### Calculated density of states near the Fermi level and distance to the site's neighbours of point defects in crystals that contain silver

Calculations with the unnamed plane-wave code at the PBE level yielded the density of states near the Fermi level and distance to the site's neighbours reported below for 10 point defects in crystals that contain silver.

```
crystal,crystal structure,defect,DOS within 0.4 eV of the Fermi level (states/eV per atom),mean distance to neighbours (Å)
CuAgAu3Sn3,Pm,16.7% Cd,0.41,2.9068
Al2CuAg,P2/m,"12.5% Ge, +2.4% biaxial strain in the (001) plane",0.35,2.8595
ZnAgPt2,P4/mmm,"Al-doped, cell of 32 atoms",0.33,2.8366
In3Ag5,P-3m1,"Pt-doped, cell of 32 atoms",0.33,2.9745
Mg2ZnAg,Heusler,"Cd-doped, cell of 32 atoms",0.31,2.9404
NaSc2AgTe4,P4/mmm,"Br-doped, cell of 32 atoms",0.30,3.1056
AlCu2Ag,Cmmm,"Pt-doped, cell of 32 atoms",0.29,2.7564
Ag,fcc,6.25% Pd,0.29,2.9053
CuAg11Sn4,Fmm2,"As-doped, cell of 32 atoms",0.28,2.9778
Ag2F,CdI2 type,11.1% H,0.13,2.3363
```

Comparing the distance to the site's neighbours with the density of states near the Fermi level, we find no clear trend in this table. With distances to the site's neighbours of 2.9068 Å and 2.9053 Å, CuAgAu3Sn3 with 16.7% Cd and Ag with 6.25% Pd are nearly alike in this respect, whereas their densities of states near the Fermi level, 0.41 states/eV per atom and 0.29 states/eV per atom, are clearly not.